### Calculated band gaps of crystals of space group Cm that contain phosphorus

Using GPAW at the RPBE+D3 level, the band gaps were computed for 6 crystals of space group Cm that contain phosphorus, and the table below reports them. Structural relaxation was carried out earlier with PBE, and the relaxed structures served as input for these calculations. While the other values are calculated, the mean atomic mass is simply obtained from the chemical formula.

```
crystal,band gap (eV),mean atomic mass (u)
In2AsP,0.000,83.9
Ga2AsP,0.905,61.3
Al3In2As3P2,1.210,59.7
Al3GaInAs3P2,1.462,55.2
Al3Ga2As3P2,1.543,50.7
Al2AsP,1.482,40.0
```

The largest band gap in this set belongs to Al3Ga2As3P2 (1.543 eV), and the smallest band gap belongs to In2AsP (0.000 eV). As a broad tendency, the crystals with a larger band gap are the ones with a lower mean atomic mass, though not in every case. Not every pair fits the tendency. The band gap of Al3Ga2As3P2 (1.543 eV) is larger than that of Al2AsP (1.482 eV), but the mean atomic mass of Al3Ga2As3P2, 50.7 u, is higher than the 40.0 u found for Al2AsP.